Summary of formation energy, volume per atom and density of states near the Fermi level across crystals that contain tungsten

Below are formation energy, volume per atom and density of states near the Fermi level of 15 crystals that contain tungsten. All values come from r2SCAN calculations run in VASP 6.6.1.

\begin{tabular}{lrrrr}
\hline
crystal & structure & formation energy (eV/atom) & volume per atom (Å³) & DOS within 0.2 eV of the Fermi level (states/eV per atom) \\
\hline
Nb3AlPtW3 & R3 & -0.176 & 16.4 & 1.1 \\
CoPt2W2Si4 & P3m1 & 0.019 & 15.8 & 0.5 \\
WMo3 & C2/m & -0.002 & 15.8 & 0.5 \\
Ta2WMoP4 & P3m1 & -0.764 & 15.1 & 0.4 \\
Al5W3 & Pmmm & 0.006 & 15.0 & 0.5 \\
TiWSi2 & Pmm2 & -0.256 & 14.6 & 0.4 \\
NbVW2Si5 & Cm & -0.242 & 14.0 & 0.3 \\
Nb4W2C3 & C2/m & -0.443 & 13.5 & 0.4 \\
VW2Si5Ge & I4mm & -0.273 & 13.4 & 0.3 \\
HfWC2 & Pmm2 & -0.134 & 11.6 & 0.7 \\
Hf2WC3 & I4/mmm & -0.716 & 11.6 & 0.3 \\
Ta2NbW2C5 & C2/m & -0.343 & 10.9 & 0.4 \\
NbWCN & Pmm2 & -0.762 & 10.7 & 0.1 \\
WMo3C4 & Pmm2 & -0.214 & 10.4 & 0.2 \\
W2MoN3 & I4/mmm & -0.143 & 10.3 & 0.3 \\
\hline
\end{tabular}

In most cases a larger volume per atom comes with a higher density of states near the Fermi level. Not every pair follows this. For Ta2WMoP4 the volume per atom is 15.1 Å³, for HfWC2 it is 11.6 Å³, yet the density of states near the Fermi level of Ta2WMoP4, at 0.4 states/eV per atom, is lower than the 0.7 states/eV per atom of HfWC2.